Calculated density, volume per atom and band gap for crystals that contain zinc

For 15 crystals that contain zinc, PBEsol calculations in Quantum ESPRESSO 7.5 yield the density, volume per atom and band gap shown in the table.

| crystal | structure | density (g/cm³) | volume per atom (Å³) | band gap (eV) |
|---|---|---|---|---|
| Mn2ZnSe4 | spinel | 5.71 | 20.4 | 0.000 |
| NaLiZn3Te4 | P-43m | 5.03 | 27.0 | 1.285 |
| ZrZnNi4 | F-43m | 8.72 | 12.4 | 0.000 |
| ZnCd4HgTe6 | Pm | 6.16 | 33.3 | 0.372 |
| ZnRe | CsCl type | 15.43 | 13.5 | 0.000 |
| ZnHgO2 | R3m | 8.74 | 14.2 | 0.000 |
| TiZn2 | P6_3/mmc | 6.90 | 14.3 | 0.000 |
| ZnCd3Se4 | P3m1 | 5.58 | 26.7 | 0.531 |
| ZnBe3Se2S2 | R3m | 3.88 | 16.8 | 1.601 |
| MgZn2CdS4 | Pm | 3.85 | 21.3 | 1.769 |
| Mg2ZnTe3 | P-3m1 | 5.55 | 24.8 | 0.000 |
| La4MgZnO8 | Cmmm | 6.82 | 13.4 | 1.445 |
| ZnCdSe2 | R3m | 5.53 | 25.2 | 0.601 |
| ZnSe | P6_3mc | 5.37 | 22.3 | 1.256 |
| Zn2SeS | P6_3mc | 4.85 | 20.7 | 1.433 |

TiZn2 and La4MgZnO8 share almost the same density (6.90 g/cm³, 6.82 g/cm³) and still differ clearly in band gap (0.000 eV, 1.445 eV). Crystals with a higher density mostly have a smaller band gap. Compare La4MgZnO8 and Mg2ZnTe3. The density of La4MgZnO8 is higher, 6.82 g/cm³ against 5.55 g/cm³, yet its band gap of 1.445 eV is larger than the 0.000 eV of Mg2ZnTe3. Splitting the table, the 3 crystals that contain sulfur give a mean band gap of 1.601 eV, the remaining ones 0.458 eV. Measured band gaps are usually larger than those that PBEsol gives. Whether all of these crystals can be made lies outside what these calculations show, and some of them exist only on paper.